Comparing band gap and effective electron mass in crystals of space group R3m

The table below collects the band gap and effective electron mass for 6 crystals of space group R3m, computed with PW91 in VASP. Keep in mind that the mean atomic mass is not an output of the calculations, because the formula fixes it.

| crystal | mean atomic mass (u) | band gap (eV) | electron mass (mₑ) |
|---|---|---|---|
| LiBS2 | 20.47 | 1.070 | 0.49 |
| Al2O3 | 20.39 | 4.062 | 0.36 |
| Al2AsP | 39.96 | 1.421 | 0.33 |
| AlBiO3 | 56.79 | 2.493 | 0.32 |
| GeTe | 100.11 | 0.582 | 0.27 |
| Al3In2Sb5 | 91.94 | 0.340 | 0.03 |

Of all the crystals here, LiBS2 gives the largest effective electron mass, 0.49 mₑ, and Al3In2Sb5 the smallest effective electron mass, 0.03 mₑ. On the whole, mean atomic mass and effective electron mass pull in opposite directions, in the sense that crystals whose mean atomic mass is higher mostly have a smaller effective electron mass. One exception is LiBS2 against Al2O3: LiBS2 has the higher mean atomic mass (20.47 u against 20.39 u), yet its effective electron mass is larger, 0.49 mₑ against 0.36 mₑ.